# Computed mean nearest-neighbour distance and formation energy for crystals of space group Pmm2 that contain antimony

For 16 crystals of space group Pmm2 that contain antimony we calculated the mean nearest-neighbour distance and formation energy with PBEsol, using SIESTA 5.4.2. The results are collected in the table below. The mean atomic mass is listed for reference only. It is taken from the formula and was not calculated.

```
crystal,mean atomic mass (u),mean nearest-neighbour distance (Å),formation energy (eV/atom)
Ag3Au3Sb2,145,2.897,0.129
Zn3Pt3Sb2,128,2.655,-0.162
Zn3Pt3SnSb,128,2.670,-0.199
Cu3Pt3SnSb,127,2.686,-0.105
TaNb3Sb4,118,2.788,-0.097
Ag3Sb,111,2.917,0.081
Ag12Sn3Sb,111,2.910,-0.028
Ag6SiSb,100,2.842,0.078
Ni6Ag2BiSb,90,2.439,0.358
In3SbP2,88,2.615,-0.122
Al3InSb4,85,2.694,-0.112
AlInSbAs,85,2.596,-0.188
Ga2InSbAsP,80,2.493,-0.194
AlGaSbAs,73,2.541,-0.225
AlGaSbP,62,2.476,-0.233
AlGaSbN,58,2.146,-0.250
```

The table shows a positive tendency between mean nearest-neighbour distance and mean atomic mass. A larger mean nearest-neighbour distance mostly comes with a higher mean atomic mass. Ag6SiSb and Zn3Pt3Sb2 go against this tendency. The mean nearest-neighbour distance of Ag6SiSb (2.842 Å) is larger than that of Zn3Pt3Sb2 (2.655 Å), yet its mean atomic mass (100 u) is lower than the mean atomic mass of Zn3Pt3Sb2 (128 u).